Computed values of the formation energy and volume per atom are given for 8 crystals of space group R3m. We used PBE within VASP.

```json
[
  {"crystal": "Zn3PbTe2Se2", "formation energy (eV/atom)": -0.34, "volume per atom (Å³)": 31.74},
  {"crystal": "BeSnAs2", "formation energy (eV/atom)": -0.10, "volume per atom (Å³)": 22.95},
  {"crystal": "Sr3MgNi14", "formation energy (eV/atom)": -0.04, "volume per atom (Å³)": 14.62},
  {"crystal": "Mg3Cd4O7", "formation energy (eV/atom)": -1.65, "volume per atom (Å³)": 14.92},
  {"crystal": "BeGeP2", "formation energy (eV/atom)": -0.21, "volume per atom (Å³)": 17.85},
  {"crystal": "Zr3TiFe8", "formation energy (eV/atom)": -0.29, "volume per atom (Å³)": 14.08},
  {"crystal": "AlGa4Sb5", "formation energy (eV/atom)": -0.16, "volume per atom (Å³)": 30.06},
  {"crystal": "Ti2AlPt2P", "formation energy (eV/atom)": -0.89, "volume per atom (Å³)": 17.43}
]
```

Sr3MgNi14 has the highest formation energy in the table, at −0.04 eV/atom. Mg3Cd4O7 has the lowest, at −1.65 eV/atom. Knowing the formation energy of a crystal here does not indicate its volume per atom in any clear way. Volumes from PBE are usually slightly larger than measured ones. The densities are correspondingly slightly low.